Calculations with PBEsol in FLEUR MaX-R8.1 were carried out for 10 crystals with the rock-salt structure, and the resulting minimum direct gaps are collected below. The column of mean atomic mass is derived from the chemical formula alone.

| crystal | mean atomic mass (u) | minimum direct gap (eV) |
|---|---|---|
| GaN | 41.9 | 2.79 |
| CsH | 67.0 | 2.06 |
| BaS | 84.7 | 2.13 |
| LiCl | 21.2 | 6.32 |
| MgTe | 76.0 | 2.24 |
| TlCl | 119.9 | 2.08 |
| RbI | 106.2 | 3.79 |
| BeO | 12.5 | 8.55 |
| AlN | 20.5 | 5.65 |
| RbH | 43.2 | 2.69 |

On the whole, the mean atomic mass is lower where the minimum direct gap is larger, although the tendency is not strict. The tendency does not hold for RbI compared with CsH. With minimum direct gap values of 3.79 eV and 2.06 eV, their mean atomic masses are 106.2 u and 67.0 u, so the mean atomic mass of RbI is higher.